## Calculated band gaps of crystals of 5 elements

This table gives calculated values of the band gaps for 9 crystals of 5 elements. The calculations used HSE06 as implemented in Quantum ESPRESSO. Structural relaxation was done beforehand with r2SCAN, a different method from that of the calculations themselves. Unlike the other columns, the mean atomic mass is not calculated but taken from the formula of each crystal. Whether every one of these crystals can actually be made is not something these calculations reveal. Some are known only on paper.

| crystal | mean atomic mass (u) | band gap (eV) |
|---|---|---|
| Ca3LiMgB3N6 (R-3m) | 19 | 3.21 |
| K2SrNiN6O12 (Fm-3) | 23 | 3.49 |
| BaNaTiNbO6 (F-43m) | 40 | 3.04 |
| BaSrZrTiO6 (F-43m) | 46 | 3.88 |
| NaLiSc2Hf4O12 (Pm) | 51 | 5.80 |
| BaSrCu2S2F2 (P4mm) | 57 | 2.90 |
| NaLiLa2Hf4O12 (P1) | 61 | 5.45 |
| CsRbPdBrCl5 (Imm2) | 65 | 2.02 |
| CsAg2IBrCl (Pmmn) | 98 | 3.34 |

In this table, the mean atomic mass and the band gap show no clear relation to each other.